Crystals that contain carbon: density of states near the Fermi level, mean nearest-neighbour distance and density

The table below gives the density of states near the Fermi level, mean nearest-neighbour distance and density of 15 crystals that contain carbon, calculated with PBE+D3(BJ) in VASP. The mean atomic mass in the table is not a calculated result. It follows directly from the chemical formula.

```
crystal           mean atomic mass (u)  DOS within 0.2 eV of the Fermi level (states/eV per atom)  mean nearest-neighbour distance (Å)  density (g/cm³)
GeC7 (P-6m2)                     19.59                                                        0.1                                 1.57              3.0
Li2C3 (C2/m)                      9.98                                                        0.1                                 1.70              1.8
LiHgB2C2 (P-3m1)                 42.20                                                        0.2                                 1.91              6.8
VSnBC (R3m)                      48.12                                                        0.5                                 1.98              6.5
Si2GeC (P3m1)                    35.20                                                        0.3                                 2.03              3.9
Si2GeC (P6_3mc)                  35.20                                                        0.2                                 2.04              3.9
VBiC2 (P3m1)                     70.99                                                        0.5                                 2.10              7.7
Al4SnC2 (R3m)                    35.81                                                        0.2                                 2.14              3.9
FeRuTeC (Pmn2_1)                 74.13                                                        0.9                                 2.17              7.9
TaBiC2 (P3m1)                   103.49                                                        0.4                                 2.19             10.0
VSnPbC (Pmm2)                    97.22                                                        0.7                                 2.24              7.6
SrZrC2I2 (Cm)                    76.11                                                        0.4                                 2.27              5.2
La2C2IBr (Cm)                    84.77                                                        0.3                                 2.32              5.4
Sn2CS2 (I4/mmm)                  62.71                                                        0.3                                 2.37              5.8
GePb2C (P3m1)                   124.76                                                        0.4                                 2.45              8.1
```

Of all the crystals listed, TaBiC2 has the highest density (10.0 g/cm³) and Li2C3 the lowest (1.8 g/cm³). On the whole, mean atomic mass and density move in the same direction here. Crystals with a higher mean atomic mass mostly show a higher density. The tendency does not hold everywhere. Take SrZrC2I2 and LiHgB2C2: SrZrC2I2 has the higher mean atomic mass, 76.11 u against 42.20 u, but its density of 5.2 g/cm³ is lower than the 6.8 g/cm³ of LiHgB2C2. The comparison of SrZrC2I2 and LiHgB2C2 shows that mass alone does not set the density. SrZrC2I2 has the heavier atoms, yet its volume per atom of 24.222 Å³ exceeds the 10.259 Å³ of LiHgB2C2 by enough to make SrZrC2I2 the less dense crystal.

Keep in mind that such calculations say nothing about whether every one of these crystals can actually be made, and some are known only on paper.